Computed substitution energy, change in volume per atom and distance to the site's neighbours for silicon-doped crystals

The table below lists the substitution energy, change in volume per atom and distance to the site's neighbours of 10 silicon-doped crystals, as calculated with PET-MAD-S 1.6 in UPET 0.3.1.

| crystal | crystal structure | defect | substitution energy (eV) | change in volume (%) | mean distance to neighbours (Å) |
|---|---|---|---|---|---|
| BeGeAs2 | R3m | Si-doped, cell of 28 atoms | -0.25 | -0.706 | 2.378 |
| ZnGeAs2 | I-42d | Si-doped, cell of 40 atoms | -0.21 | -0.493 | 2.385 |
| Al3Ga3SbAs3P2 | P31m | Si-doped, cell of 36 atoms | 0.78 | -0.405 | 2.406 |
| ThGa2 | P6/mmm | Si-doped, −0.75% biaxial strain in the (0001) plane, cell of 24 atoms | 0.06 | -0.361 | 2.407 |
| SrPd2Ge2 | I4/mmm | Si-doped, cell of 25 atoms | -0.14 | -0.746 | 2.458 |
| AlGaIn2As4 | P3m1 | Si-doped, cell of 32 atoms | 1.37 | -0.016 | 2.463 |
| InHgPt | P3m1 | Si-doped, cell of 36 atoms | 0.43 | -1.185 | 2.487 |
| AlOs2W | Heusler | Si-doped, cell of 32 atoms | 1.24 | -0.346 | 2.616 |
| SrAg4SbAs | R3m | Si-doped, cell of 28 atoms | 0.97 | -0.368 | 2.631 |
| Mg2AlIn | P2/m | Si-doped, cell of 32 atoms | 0.44 | -0.497 | 3.074 |

The data indicate that substitution energy and change in volume per atom tend to increase together. A higher substitution energy is mostly accompanied by a larger change in volume per atom. The tendency is not followed by Si-doped InHgPt and Si-doped ZnGeAs2. Here Si-doped InHgPt has the higher substitution energy, 0.43 eV compared with -0.21 eV, while its change in volume per atom of -1.185 % is smaller than the value of -0.493 % for Si-doped ZnGeAs2. For the 3 crystals in the table that contain gallium, the mean change in volume per atom amounts to -0.261 %. The remaining crystals average -0.620 %.